Calculated band gaps across crystals that contain carbon

For 12 crystals that contain carbon, the band gaps listed here were calculated with SCAN+rVV10, using VASP. Structural relaxation preceded these calculations and was done with r2SCAN. Unlike the other columns, the mean atomic mass comes from the formula, not from the calculations.

```
crystal	structure	band gap (eV)	mean atomic mass (u)
HfTaAlC	P-6m2	0.00	100
ScTl3C3	P6_3/mmc	0.00	99
TaAlMoC	P-6m2	0.00	79
ZrTaAlC	P-6m2	0.00	78
TiTaAlC	P-6m2	0.00	67
ScIn3C3	P6_3/mmc	0.54	61
CuTeCN	P6_3mc	1.50	54
CuSeCN	P6_3mc	2.01	42
ScGa3C3	P6_3/mmc	0.60	41
CuCSN	P6_3mc	2.16	30
CuCNO	P6_3mc	1.61	26
ScAl3C3	P6_3/mmc	0.25	23
```

Down the series ScAl3C3 0.25 eV, ScGa3C3 0.60 eV, ScIn3C3 0.54 eV, ScTl3C3 0.00 eV, the band gap neither rises nor falls all the way. Crystals with a larger band gap mostly have a lower mean atomic mass. Against this tendency, CuSeCN has a larger band gap than ScAl3C3 (2.01 eV against 0.25 eV) but a higher mean atomic mass (42 u against 23 u). On average, the band gap is 1.82 eV for the 4 crystals that contain nitrogen, against 0.17 eV for the rest.